The table below lists the surface energy and mean nearest-neighbour distance of 11 films that contain carbon, calculated with MACE-MPA-0 in MACE 0.3.16.

| crystal | crystal structure | film | surface energy (J/m²) | mean nearest-neighbour distance (Å) |
|---|---|---|---|---|
| KCaCO3F(11-20) | P-6m2 | 7.7 Å | 0.5 | 1.7869 |
| TaNb2C3(001) | I4/mmm | 13.4 Å | 1.7 | 2.1804 |
| TiSiC2(11-20) | P3m1 | 8.0 Å | 1.8 | 1.9042 |
| TaVC(11-20) | P3m1 | 7.5 Å | 3.0 | 2.0474 |
| Li2CN2(100) | I4/mmm | 5.6 Å | 0.5 | 1.5419 |
| KCO2(010) | Pbam | 11.1 Å | 1.2 | 1.6366 |
| HfTiCN(11-20) | R-3m | 7.8 Å | 2.9 | 2.1001 |
| SiPbC2(11-20) | P3m1 | 5.1 Å | 0.7 | 1.9303 |
| TaNbC2(11-20) | P-6m2 | 4.6 Å | 2.3 | 2.1408 |
| SiC(010) | Cm | 7.0 Å | 1.2 | 1.7182 |
| ZrHfC2(110) | P4/mmm | 9.3 Å | 2.0 | 2.2971 |

Averaged over the 3 crystals that contain tantalum, the surface energy is 2.3 J/m². For the rest it is 1.4 J/m². In general, where the surface energy is higher, the mean nearest-neighbour distance is larger too, with some exceptions. It does not hold for TaVC(11-20) and TaNb2C3(001). Here the crystal with the higher surface energy, TaVC(11-20) (3.0 J/m² against 1.7 J/m²), is also the one whose mean nearest-neighbour distance is smaller (2.0474 Å against 2.1804 Å).